**Mean nearest-neighbour distance and minimum direct gap of crystals of three elements**

This table gives mean nearest-neighbour distance and minimum direct gap for 10 crystals of three elements. The values are not measured. They were calculated with rev-vdW-DF2, using CP2K 2026.2.

```
crystal,mean nearest-neighbour distance (Å),minimum direct gap (eV)
PbBi4Te7 (P-3m1),3.18,0.22
SnBrCl (Cmmm),2.91,2.06
Bi2TeS2 (R-3m),2.90,0.92
K2PtCl6 (Fm-3m),2.59,1.52
GeSnS2 (Pmc2_1),2.52,1.31
MoSeS (Pm),2.47,1.08
Na4H3F (Pm-3m),2.39,4.86
W3MoO8 (P-6m2),2.04,1.08
LiAlO2 (R-3m),1.97,6.39
SiSnC2 (P-6m2),1.95,0.63
```

The mean nearest-neighbour distance does not follow the minimum direct gap in any clear way for these crystals. Among these crystals, the mean nearest-neighbour distance ranges from 1.95 Å for SiSnC2 to 3.18 Å for PbBi4Te7.